### Crystals of space group I4/mcm: elastic constant C33, bulk modulus and lattice parameter c

Using LAMMPS at the EAM level, we obtained the elastic constant C33, bulk modulus and lattice parameter c of 6 crystals of space group I4/mcm, as listed below.

```
crystal  C33 (GPa)  bulk modulus (GPa)  c (Å)
Al2Cu          237               134.2   4.91
Ta2Co          190               161.4   4.96
Ta2Ni          194               164.5   4.92
Ta2Ag          261               209.4   5.32
NiMo2          375               248.2   4.90
CoMo2          380               252.2   4.93
```

There is a clear tendency for the bulk modulus to be higher in crystals whose elastic constant C33 is higher. For Al2Cu and Ta2Co, the trend does not hold: the elastic constant C33 is 237 GPa for Al2Cu and 190 GPa for Ta2Co, whereas the bulk modulus is 134.2 GPa and 161.4 GPa, respectively, so the bulk modulus of Al2Cu is lower.